# Crystals of space group Pmmm that contain platinum and their net spin moment per atom and degree of spin polarisation near the Fermi level

Calculations with VASP 6.6.1 at the LDA level furnish the net spin moment per atom and degree of spin polarisation near the Fermi level of the 9 crystals of space group Pmmm that contain platinum collected in the following table. All structures had been relaxed beforehand at the PBEsol level. It should be borne in mind that the mean atomic mass follows from the formula rather than from the calculations.

```json
[
  {"crystal": "MnCo3Pd2Pt2", "net moment per atom (μB)": 0.90, "mean atomic mass (u)": 104, "degree of spin polarisation (%)": 11.21},
  {"crystal": "MnPd2Pt2Ru3", "net moment per atom (μB)": 0.12, "mean atomic mass (u)": 120, "degree of spin polarisation (%)": 14.03},
  {"crystal": "MnFe3Pd2Pt2", "net moment per atom (μB)": 1.46, "mean atomic mass (u)": 103, "degree of spin polarisation (%)": 17.34},
  {"crystal": "Fe2NiPt", "net moment per atom (μB)": 1.55, "mean atomic mass (u)": 91, "degree of spin polarisation (%)": 25.62},
  {"crystal": "Fe3Co3Pt2", "net moment per atom (μB)": 1.60, "mean atomic mass (u)": 92, "degree of spin polarisation (%)": 25.74},
  {"crystal": "Fe2PdPt", "net moment per atom (μB)": 1.58, "mean atomic mass (u)": 103, "degree of spin polarisation (%)": 41.84},
  {"crystal": "AlCoNiPt", "net moment per atom (μB)": 0.39, "mean atomic mass (u)": 85, "degree of spin polarisation (%)": 44.97},
  {"crystal": "FeNi2Pt", "net moment per atom (μB)": 1.04, "mean atomic mass (u)": 92, "degree of spin polarisation (%)": 46.16},
  {"crystal": "Fe2Ni4PdPt", "net moment per atom (μB)": 1.12, "mean atomic mass (u)": 81, "degree of spin polarisation (%)": 61.23}
]
```

- The degree of spin polarisation near the Fermi level and the mean atomic mass broadly move in opposite directions: where the one is higher, the other is usually lower.
- The tendency does not hold for Fe2PdPt and Fe2NiPt. Although the degree of spin polarisation near the Fermi level of Fe2PdPt is higher (41.84 % as against 25.62 %), its mean atomic mass of 103 u is higher than the 91 u of Fe2NiPt.
- If one separates the 3 crystals that contain manganese from the others, the mean degree of spin polarisation near the Fermi level is 14.19 % in the first group and 40.93 % in the second.